### A table of net spin moment per atom and band gap on the k-point mesh for crystals of three elements

The 13 crystals of three elements in the table were treated with r2SCAN in VASP, and their net spin moment per atom and band gap on the k-point mesh are given as calculated. Structural relaxation preceded these calculations and used PBE+U. Gaps under 0.1 eV are given as zero.

```
crystal   structure  net moment per atom (μB)  gap on the k-point mesh (eV)
LiMn2F5        Cmcm                       0.0                           3.2
Mn3ZnO7         R-3                       0.8                           1.8
CsCoF3           C2                       0.6                           1.4
Lu3NiO6      Cmc2_1                       0.3                           1.2
Li5MnO4        Aea2                       0.4                           1.1
TlNi3O4        I4/m                       0.0                           0.8
Ca2Co2O5         Cc                       0.0                           0.6
Cr3AsO7         R3m                       0.8                           0.3
FeRhF5         C2/c                       0.0                           0.2
Mn4In2O9       C2/m                       1.0                           0.1
CrCu8O6      P6_3cm                       0.1                           0.0
Mg4FeO5        C2/m                       0.0                           0.0
V2AsO5     I4_1/amd                       0.6                           0.0
```

Knowing the net spin moment per atom of a crystal in this set says little about its band gap on the k-point mesh. Splitting the table into the 4 crystals that contain manganese and the rest gives a mean band gap on the k-point mesh of 1.6 eV for the first group and 0.5 eV for the second.